On the minimum direct gap and ionisation energy of films with (110) faces

Calculations with LDA in CP2K yield the minimum direct gap and ionisation energy for 12 films with (110) faces. These values make up the table.

```
crystal,crystal structure,film,minimum direct gap (eV),ionisation energy (eV)
ZrO2(110),I4_1/amd,7.1 Å,3.208,6.179
AlAgSe2(110),I-42d,8.4 Å,1.812,5.815
BP(110),zinc blende,9.6 Å,1.415,5.704
AlN(110),zinc blende,7.8 Å,2.639,5.671
MgO(110),zinc blende,9.6 Å,2.821,5.493
BAs(110),zinc blende,11.9 Å,1.172,5.254
SiC(110),zinc blende,"6.2 Å, H-capped",2.492,5.157
CdGeAs2(110),I-42d,8.4 Å,0.821,5.027
ZnGeAs2(110),–,"8 Å, As at the surface",0.868,4.940
Si(110),diamond,"5.8 Å, H-capped",1.462,4.836
PbS(110),rock salt,12.5 Å,0.843,4.655
Pb5SeS4(110),I4/mmm,8.8 Å,0.718,4.609
```

The ionisation energy and the minimum direct gap mostly rise together in this table. Compare AlAgSe2(110) with MgO(110). The ionisation energy is 5.815 eV for AlAgSe2(110) and 5.493 eV for MgO(110). The minimum direct gap, however, is 1.812 eV for AlAgSe2(110) and 2.821 eV for MgO(110), so it is smaller for AlAgSe2(110). Of all crystals in the table, ZrO2(110) has the highest ionisation energy, at 6.179 eV. The lowest ionisation energy belongs to Pb5SeS4(110), at 4.609 eV. Similar ionisation energies need not mean similar minimum direct gaps. For BP(110) and AlN(110) the ionisation energy is 5.704 eV and 5.671 eV, while the minimum direct gap is 1.415 eV and 2.639 eV.